Arsenic vacancies: outward shift of the neighbours and maximum shift of a host atom

Each row is one of 16 arsenic vacancies, with its calculated outward shift of the neighbours and maximum shift of a host atom. The method was PBEsol, and the program was the unnamed code.

```
crystal       crystal structure                                                                                           defect  mean outward shift of neighbours (Å)  max. shift of a host atom (Å)
Al2SbAs                    P3m1                                                       As vacancy (site 3 of 3), cell of 47 atoms                                 -0.41                           1.22
AlGa5As4N2                 P3m1                                                       As vacancy (site 3 of 4), cell of 47 atoms                                 -0.43                           0.85
Al2Ga2SbAs3                Amm2                                                       As vacancy (site 2 of 2), cell of 47 atoms                                 -0.36                           0.62
AlGa2BAs4                  P3m1                                                      As vacancy (next to 4 Ga), cell of 31 atoms                                 -0.28                           0.61
AlGa2SbAs2                 Imm2                                             As vacancy (next to 2 Al and 2 Ga), cell of 29 atoms                                 -0.40                           0.58
CdPbAs2                   I-42d                                                                     As vacancy, cell of 31 atoms                                  0.03                           0.56
Ga4As3P                    Amm2              As vacancy (site 1 of 2), −1.5% biaxial strain in the (001) plane, cell of 47 atoms                                 -0.33                           0.55
ScIrAs                    P-62m                                             As vacancy (next to 6 Ir and 3 Sc), cell of 26 atoms                                 -0.16                           0.49
In6As5P                    P3m1                                                       As vacancy (site 2 of 5), cell of 35 atoms                                 -0.33                           0.46
BeSnAs2                   I-42d                                                                     As vacancy, cell of 31 atoms                                  0.45                           0.46
CdSnAs2                   P-4m2                                                                     As vacancy, cell of 31 atoms                                 -0.09                           0.43
Ga2InAs3                     Cm  As vacancy (next to 1 Ga and 3 In), +0.8% biaxial strain in the (10-10) plane, cell of 23 atoms                                 -0.18                           0.34
Cu6Hg3As4S12                 R3                                                       As vacancy (site 2 of 2), cell of 24 atoms                                 -0.09                           0.24
In7Sb2As5                  Immm                                                       As vacancy (site 1 of 3), cell of 27 atoms                                  0.20                           0.24
AlAs                  NiAs type                                                                     As vacancy, cell of 71 atoms                                  0.21                           0.21
Nb2AsC                 P6_3/mmc                                                                     As vacancy, cell of 31 atoms                                  0.02                           0.04
```

Maximum shift of a host atom and outward shift of the neighbours run in opposite directions, as a rule. A larger maximum shift of a host atom mostly comes with a smaller outward shift of the neighbours. The As vacancy in CdPbAs2 and the As vacancy in Ga2InAs3 go against this. The As vacancy in CdPbAs2 has the larger maximum shift of a host atom (0.56 Å against 0.34 Å) but the larger outward shift of the neighbours (0.03 Å against -0.18 Å). The largest maximum shift of a host atom belongs to the As vacancy in Al2SbAs (1.22 Å), and the smallest maximum shift of a host atom to the As vacancy in Nb2AsC (0.04 Å).